Listed below are 6 point defects in crystals that contain molybdenum with their distance to the site's neighbours, change in volume per atom and maximum gap near the Fermi level, each worked out in the unnamed plane-wave code with PBEsol.

| crystal | crystal structure | defect | mean distance to neighbours (Å) | change in volume (%) | max. gap near the Fermi level (eV) |
|---|---|---|---|---|---|
| CaMoO4 | I4_1/a | W-doped, cell of 48 atoms | 1.7916 | 0.04 | 3.41 |
| Zr2WMoO10 | Cm | 5% N | 1.8274 | 0.68 | 0.49 |
| Na2MoO4 | spinel | Ta-doped, cell of 28 atoms | 1.8575 | 1.17 | 4.21 |
| MgMoO4 | C2/m | In-doped, cell of 24 atoms | 2.1502 | 3.32 | 3.41 |
| Sr3MoO6 | P2_1/c | S-doped, cell of 40 atoms | 2.5061 | 2.09 | 1.89 |
| MoBi6O12 | R-3 | Se-doped, cell of 38 atoms | 2.7283 | 9.13 | 1.74 |

No crystal here goes above the change in volume per atom of Se-doped MoBi6O12, which is 9.13 %, or below that of W-doped CaMoO4, which is 0.04 %. On the whole, crystals with a larger change in volume per atom also have a larger distance to the site's neighbours, though not every pair follows this. Not all crystals follow this pattern. The change in volume per atom is larger for In-doped MgMoO4 (3.32 %) than for S-doped Sr3MoO6 (2.09 %), whereas the distance to the site's neighbours of In-doped MgMoO4 (2.1502 Å) is smaller than that of S-doped Sr3MoO6 (2.5061 Å).